## Calculated densities for crystals that contain aluminium

In this section we compare 8 crystals that contain aluminium. With revPBE in VASP 6.6.1, we calculate their densities, which the table lists. We do not calculate the mean atomic mass. We take it from the formula of each crystal.

```
crystal     structure  density (g/cm³)  mean atomic mass (u)
AlNi3      Cu3Au type            7.286                 50.77
TiAl        CsCl type            3.776                 37.42
AlN          wurtzite            3.163                 20.49
Al2Au    antifluorite            7.404                 83.64
ScAl3      Cu3Au type            2.970                 31.48
AlP       zinc blende            2.276                 28.98
AlNi        CsCl type            5.779                 42.84
AlHg      zinc blende            6.336                113.79
```

Most crystals follow one pattern here: the higher the mean atomic mass, the higher the density. ScAl3 does not follow this trend. Its mean atomic mass is higher than that of AlN (31.48 u against 20.49 u), but its density is lower (2.970 g/cm³ against 3.163 g/cm³). The atoms of ScAl3 are heavier, yet ScAl3 is less dense than AlN. The reason is that they take up more room, 17.60 Å³ per atom against 10.76 Å³. Since density is the mean atomic mass divided by the volume per atom, the extra volume outweighs the extra mass. The density ranges from 2.276 g/cm³ for AlP up to 7.404 g/cm³ for Al2Au. The densities may be slightly too low, since revPBE usually gives volumes a little larger than measured.